### Calculated ionisation energy and mean nearest-neighbour distance for sheets that contain molybdenum

We start from 19 sheets that contain molybdenum. For each of them the table gives the ionisation energy and mean nearest-neighbour distance, calculated at the r2SCAN level with VASP.

```
crystal	ionisation energy (eV)	mean nearest-neighbour distance (Å)
WMo2Se6	5.5	2.53
MoTe2	5.1	2.73
WMoTe2S2	5.2	2.52
CdMoSeO6	8.9	1.81
W2MoSe2S4	5.8	2.43
MoSe2	5.6	2.53
WMoTe4	5.0	2.72
Mo2TeSe3	5.4	2.56
WMoTe3S	5.0	2.56
W2MoTe4Se2	5.0	2.64
W3MoSe8	5.4	2.53
MoO3	8.9	1.76
W2MoS6	6.0	2.41
W2MoTe2Se2S2	5.3	2.50
Nb2WMoSe8	5.6	2.55
WMoSe2S2	5.7	2.45
CdMoTeO6	8.3	1.86
ZnMoTeO6	8.1	1.85
WMo3S8	6.0	2.40
```

No crystal in the table exceeds MoTe2 in mean nearest-neighbour distance (2.73 Å), and none falls below MoO3 (1.76 Å). In most cases, the crystal with the larger mean nearest-neighbour distance has the lower ionisation energy. Compare Nb2WMoSe8 with W2MoTe2Se2S2. Although Nb2WMoSe8 has the larger mean nearest-neighbour distance of the two (2.55 Å against 2.50 Å), its ionisation energy of 5.6 eV is higher than the 5.3 eV of W2MoTe2Se2S2.